Calculations with PBE in VASP supply the net spin moment per atom, volume per atom and formation energy of 9 crystals that contain germanium, which the following table sets side by side.

| crystal | structure | net moment per atom (μB) | volume per atom (Å³) | formation energy (eV/atom) |
|---|---|---|---|---|
| K4Ni7Ge2 | R-3m | 0.15 | 20.23 | 0.25 |
| V3Al9Ge | P6_3/mmc | 0.00 | 15.84 | -0.16 |
| NbV2Ge2 | P4/mbm | 0.00 | 15.18 | -0.27 |
| Fe4Au2Si5Ge2 | C2/m | 0.00 | 14.35 | -0.19 |
| Ti3MnNi2Ge3 | Amm2 | 0.13 | 14.12 | -0.59 |
| NdMn6Si3Ge3 | P3m1 | 1.07 | 14.09 | -0.32 |
| MnRu2Ge | Heusler | 0.76 | 13.50 | -0.25 |
| Mn6GePbC2 | P4/mmm | 0.78 | 11.71 | 0.03 |
| MnCr2GeC | I4/mcm | 0.67 | 11.42 | -0.04 |

K4Ni7Ge2 has the largest volume per atom in the table, 20.23 Å³, while MnCr2GeC has the smallest, 11.42 Å³. Sort the crystals by net spin moment per atom, and their volumes per atom mostly run the other way.

The trend does not hold for K4Ni7Ge2 and Fe4Au2Si5Ge2. The net spin moment per atom of K4Ni7Ge2 (0.15 μB) exceeds that of Fe4Au2Si5Ge2 (0.00 μB), while the volume per atom of K4Ni7Ge2 (20.23 Å³) is larger than the 14.35 Å³ of Fe4Au2Si5Ge2. NdMn6Si3Ge3 and MnCr2GeC break the pattern too. NdMn6Si3Ge3 has the larger net spin moment per atom, 1.07 μB against 0.67 μB, yet its volume per atom of 14.09 Å³ is larger than the 11.42 Å³ of MnCr2GeC. The mean volume per atom reaches 12.97 Å³ in the 5 crystals that contain manganese and 16.40 Å³ in the remaining crystals.